## Crystals of space group Im-3m: density, formation energy, lattice parameter a and density of states near the Fermi level

Listed below are the density, formation energy, lattice parameter a and density of states near the Fermi level of 14 crystals of space group Im-3m, as calculated with r2SCAN in the unnamed code.

| crystal | density (g/cm³) | formation energy (eV/atom) | a (Å) | DOS within 0.2 eV of the Fermi level (states/eV per atom) |
|---|---|---|---|---|
| Al3FeCo4 | 6.85 | -0.447 | 5.65 | 0.35 |
| Mn3AlCo4 | 7.79 | -0.262 | 5.67 | 0.53 |
| TiNi4Ge3 | 8.31 | -0.201 | 5.85 | 0.71 |
| V7Pt | 8.58 | -0.247 | 5.98 | 0.93 |
| GaNi4Ge3 | 8.74 | -0.062 | 5.83 | 0.38 |
| InNi4Ge3 | 8.87 | 0.038 | 5.97 | 0.45 |
| Ta3Mo5 | 12.96 | -0.165 | 6.40 | 0.48 |
| V3W5 | 15.01 | -0.089 | 6.19 | 0.55 |
| Nb3W5 | 15.02 | -0.054 | 6.42 | 0.44 |
| Au7Mo | 17.20 | 0.242 | 6.58 | 0.34 |
| NbAu7 | 17.30 | 0.193 | 6.56 | 1.26 |
| FeAu7 | 17.41 | 0.118 | 6.49 | 0.75 |
| Ta3W5 | 18.37 | -0.099 | 6.42 | 0.50 |
| Au7W | 18.76 | 0.435 | 6.52 | 1.14 |

On the whole, lattice parameter a follows formation energy: where the formation energy is higher, the lattice parameter a tends to be larger. For InNi4Ge3 and Ta3W5 the tendency is reversed: formation energy 0.038 eV/atom against -0.099 eV/atom, lattice parameter a 5.97 Å against 6.42 Å, so InNi4Ge3 has the higher formation energy but the smaller lattice parameter a. Along V3W5 -0.089 eV/atom, Nb3W5 -0.054 eV/atom, Ta3W5 -0.099 eV/atom, where one element moves down its group of the periodic table, the formation energy follows no single direction. The highest formation energy in the table belongs to Au7W, at 0.435 eV/atom, and the lowest to Al3FeCo4, at -0.447 eV/atom.